This table holds calculated ionisation energy and minimum direct gap of 11 films that contain sulfur. Method: LDA, program: GPAW. Before these calculations, each structure was relaxed with r2SCAN.

\begin{tabular}{lrrrr}
\hline
crystal & crystal structure & film & ionisation energy (eV) & minimum direct gap (eV) \\
\hline
Pb4Te2SeS(010) & C2/m & 4.4 Å & 4.9 & 1.5 \\
PbS(110) & rock salt & 8.3 Å & 4.8 & 1.3 \\
SnSeS(110) & Imma & 8.0 Å & 5.8 & 0.6 \\
ZrSO(100) & P4/nmm & 3.6 Å & 6.7 & 2.0 \\
GeSnSeS(11-20) & R3m & 8.0 Å & 5.0 & 1.1 \\
HfSnS4(110) & Imma & 7.8 Å & 6.3 & 0.8 \\
BPS4(100) & I-4 & 5.3 Å & 5.7 & 2.5 \\
ZnS(110) & zinc blende & 11.6 Å & 6.3 & 2.2 \\
BaAg2SnS4(010) & I222 & 10.7 Å & 5.6 & 1.1 \\
CdHg4S5(100) & Imm2 & 8.3 Å & 5.9 & 0.8 \\
ZrSnS4(110) & Imma & 10.3 Å & 6.4 & 1.0 \\
\hline
\end{tabular}

The highest ionisation energy belongs to ZrSO(100) (6.7 eV), the lowest to PbS(110) (4.8 eV). The minimum direct gap does not follow the ionisation energy in any clear way here. Among the 3 crystals that contain selenium, the mean ionisation energy is 5.2 eV. Among the others it is 6.0 eV.